Longitudinal speed of sound, density, transverse speed of sound and volume per atom of crystals that contain platinum

For 18 crystals that contain platinum, the table gives the longitudinal speed of sound, density, transverse speed of sound and volume per atom as calculated with SevenNet-l3i5. The calculations were run in SevenNet 0.13.0.

| crystal | structure | longitudinal speed of sound (km/s) | density (g/cm³) | transverse speed of sound (km/s) | volume per atom (Å³) |
|---|---|---|---|---|---|
| Ni2PtSi4Ge | P2/m | 5.27 | 7.058 | 2.4 | 14.63 |
| CoNiPt2Si4 | Pm | 5.01 | 9.468 | 2.3 | 13.60 |
| Ta2Al3Pt | P6_3/mmc | 4.79 | 11.218 | 2.2 | 15.74 |
| Co2NiPtSi8 | R3m | 5.68 | 6.046 | 2.2 | 13.65 |
| AlCu2Pt | Cmmm | 4.46 | 10.656 | 2.1 | 13.60 |
| PdPtSi | Pm | 4.24 | 12.441 | 1.5 | 14.66 |
| CoNiPt2 | Pmmm | 4.67 | 15.694 | 2.4 | 13.43 |
| HfCoPt6 | P4/mmm | 4.27 | 18.694 | 2.0 | 15.63 |
| Pt3Sn | Cu3Au type | 3.80 | 17.403 | 1.6 | 16.79 |
| HfPtSi | half-Heusler | 4.06 | 11.760 | 1.7 | 18.91 |
| Pd3PtGe4 | Pm | 3.84 | 9.953 | 1.5 | 16.79 |
| Ni2PdPtGe4 | Pm | 4.39 | 9.727 | 1.9 | 15.14 |
| NiPt3As8 | R-3 | 4.51 | 9.530 | 2.2 | 18.05 |
| FeCoPt6 | P4mm | 4.45 | 18.306 | 2.2 | 14.57 |
| CoNiPtRu3 | P4mm | 5.08 | 12.749 | 2.4 | 13.37 |
| CoNi2PtSi4 | Pm | 5.44 | 7.845 | 2.5 | 12.80 |
| Al3NiPt | P3m1 | 5.43 | 7.397 | 2.6 | 15.03 |
| Al4CoNiPt2 | Pm | 4.98 | 9.495 | 2.3 | 13.46 |

- Looking down the columns, the crystals with the higher longitudinal speed of sound usually also have the higher transverse speed of sound.
- Compare Co2NiPtSi8 and CoNiPt2: the longitudinal speed of sound is higher for Co2NiPtSi8 (5.68 km/s, against 4.67 km/s), but the transverse speed of sound is lower (2.2 km/s, against 2.4 km/s).
- The lowest longitudinal speed of sound belongs to Pt3Sn, at 3.80 km/s. The highest belongs to Co2NiPtSi8, at 5.68 km/s.